For 13 crystals that contain iridium, degree of spin polarisation near the Fermi level and density of states near the Fermi level were calculated with r2SCAN in VASP and are tabulated below. Such calculations do not establish that each crystal can be made, and some of them exist only on paper.

```json
[
  {"crystal": "Co4NiCu2Ir (P2/m)", "degree of spin polarisation (%)": 64.57, "DOS within 0.2 eV of the Fermi level (states/eV per atom)": 0.9},
  {"crystal": "Co2Ir (I4/mcm)", "degree of spin polarisation (%)": 35.60, "DOS within 0.2 eV of the Fermi level (states/eV per atom)": 0.9},
  {"crystal": "MnIr (Cmmm)", "degree of spin polarisation (%)": 2.25, "DOS within 0.2 eV of the Fermi level (states/eV per atom)": 0.9},
  {"crystal": "Co2NiIr (P4/mmm)", "degree of spin polarisation (%)": 50.84, "DOS within 0.2 eV of the Fermi level (states/eV per atom)": 0.9},
  {"crystal": "HfFeIr6 (Fm-3m)", "degree of spin polarisation (%)": 31.46, "DOS within 0.2 eV of the Fermi level (states/eV per atom)": 0.9},
  {"crystal": "K2IrF6 (P-3m1)", "degree of spin polarisation (%)": 99.91, "DOS within 0.2 eV of the Fermi level (states/eV per atom)": 0.8},
  {"crystal": "Co6NiIr (P-6m2)", "degree of spin polarisation (%)": 58.20, "DOS within 0.2 eV of the Fermi level (states/eV per atom)": 0.8},
  {"crystal": "FeIr7 (Fm-3m)", "degree of spin polarisation (%)": 1.17, "DOS within 0.2 eV of the Fermi level (states/eV per atom)": 0.7},
  {"crystal": "CoCuAgIr (P3m1)", "degree of spin polarisation (%)": 44.02, "DOS within 0.2 eV of the Fermi level (states/eV per atom)": 0.6},
  {"crystal": "VIrO4 (Cmmm)", "degree of spin polarisation (%)": 40.79, "DOS within 0.2 eV of the Fermi level (states/eV per atom)": 0.5},
  {"crystal": "V2IrRuO6 (R3)", "degree of spin polarisation (%)": 100.00, "DOS within 0.2 eV of the Fermi level (states/eV per atom)": 0.5},
  {"crystal": "Al4Co2NiIr (Pmmm)", "degree of spin polarisation (%)": 26.32, "DOS within 0.2 eV of the Fermi level (states/eV per atom)": 0.3},
  {"crystal": "Al3Co2Ir (P4/mmm)", "degree of spin polarisation (%)": 43.23, "DOS within 0.2 eV of the Fermi level (states/eV per atom)": 0.3}
]
```

The degree of spin polarisation near the Fermi level spans from 1.17 % for FeIr7 to 100.00 % for V2IrRuO6. Across these crystals, the density of states near the Fermi level says little about the degree of spin polarisation near the Fermi level.